# Work function and density of states near the Fermi level across films that contain selenium

PySCF calculations with PBEsol give the work function and density of states near the Fermi level of the 6 films that contain selenium listed here. Geometries come from an earlier relaxation with PBE.

| crystal | crystal structure | film | work function (eV) | DOS within 0.2 eV of the Fermi level (states/eV per atom) |
|---|---|---|---|---|
| PdSe2(001) | Pa-3 | 12.5 Å | 4.9 | 0.452 |
| Ag5Te2Se3(110) | – | 10 Å, Te at the surface | 5.3 | 0.843 |
| Ag5Se3Br2(110) | – | 10 Å, Br at the surface | 5.9 | 0.759 |
| Ir3Te4Se2(100) | – | 10 Å, Se at the surface | 5.2 | 0.671 |
| Ag5Se3S2(110) | – | 10 Å, S at the surface | 6.0 | 0.954 |
| AgSe(110) | – | 10 Å, Se at the surface | 5.9 | 0.907 |

The density of states near the Fermi level is highest for Ag5Se3S2(110), at 0.954 states/eV per atom, and lowest for PdSe2(001), at 0.452 states/eV per atom. Where the density of states near the Fermi level is higher, the work function is usually larger too. An exception is Ag5Te2Se3(110): its density of states near the Fermi level is higher than that of Ag5Se3Br2(110) (0.843 states/eV per atom against 0.759 states/eV per atom), yet its work function is smaller (5.3 eV against 5.9 eV).